Listed below are the calculated band gap and ionisation energy of 11 sheets that contain sulfur. All values come from HSE06 calculations carried out in VASP. All calculations use crystal structures that had previously been relaxed with PBEsol.

| crystal | band gap (eV) | ionisation energy (eV) |
|---|---|---|
| Zr3SnS8 | 0.889 | 7.085 |
| Ge4Te3S | 0.910 | 4.219 |
| Hf2Pt2Se3S5 | 1.677 | 6.184 |
| HfSn2Se5S | 1.075 | 6.391 |
| Bi6Te6SeS2 | 1.513 | 5.891 |
| NbSI2 | 1.290 | 5.866 |
| Zr2SeS3 | 1.477 | 6.544 |
| Bi6Te6Se2S | 1.456 | 5.854 |
| Zr2TiSnSe3S5 | 0.637 | 6.362 |
| Zr2TiS6 | 1.384 | 6.655 |
| NbReW2S8 | 1.619 | 5.906 |

The ionisation energy ranges from 4.219 eV for Ge4Te3S to 7.085 eV for Zr3SnS8. The band gap and the ionisation energy show no clear relation in this table.